# Table of minimum direct gap, ionisation energy and electron affinity for films that contain zirconium

Below are 9 films that contain zirconium with their minimum direct gap, ionisation energy and electron affinity. The values come from LDA calculations in Quantum ESPRESSO. The geometries used here come from relaxations with PBEsol.

| crystal | crystal structure | film | minimum direct gap (eV) | ionisation energy (eV) | electron affinity (eV) |
|---|---|---|---|---|---|
| ZrTiO4(010) | P2_1/m | 7.2 Å | 3.28 | 7.369 | 4.18 |
| Zr3Se2O4(100) | – | 8 Å, Se at the surface | 1.91 | 6.619 | 4.85 |
| Ba2ZrS4(100) | I4/mmm | 12.3 Å | 0.97 | 4.730 | 3.95 |
| Zr3Hf3S4O8(001) | – | 8 Å, S at the surface | 1.97 | 7.080 | 5.12 |
| ZrHfO4(001) | – | 8 Å, O at the surface | 3.30 | 6.668 | 3.37 |
| Zr3S2O4(100) | – | 8 Å, S at the surface | 1.74 | 6.744 | 5.49 |
| ZrGeO4(001) | I4_1/a | 10.5 Å | 3.81 | 7.857 | 4.09 |
| ZrO2(100) | – | 8 Å, O at the surface | 3.50 | 7.644 | 4.14 |
| Zr3Hf3Se4O8(001) | – | 8 Å, Se at the surface | 1.45 | 6.646 | 5.20 |

The minimum direct gap and the ionisation energy tend to rise together. Compare ZrHfO4(001) with Zr3Hf3S4O8(001): the minimum direct gap is 3.30 eV and 1.97 eV respectively, so ZrHfO4(001) has the larger minimum direct gap, yet its ionisation energy is lower (6.668 eV against 7.080 eV). The extremes of minimum direct gap are ZrGeO4(001) with 3.81 eV and Ba2ZrS4(100) with 0.97 eV. The 3 crystals that contain sulfur have a mean minimum direct gap of 1.56 eV. The others average 2.88 eV.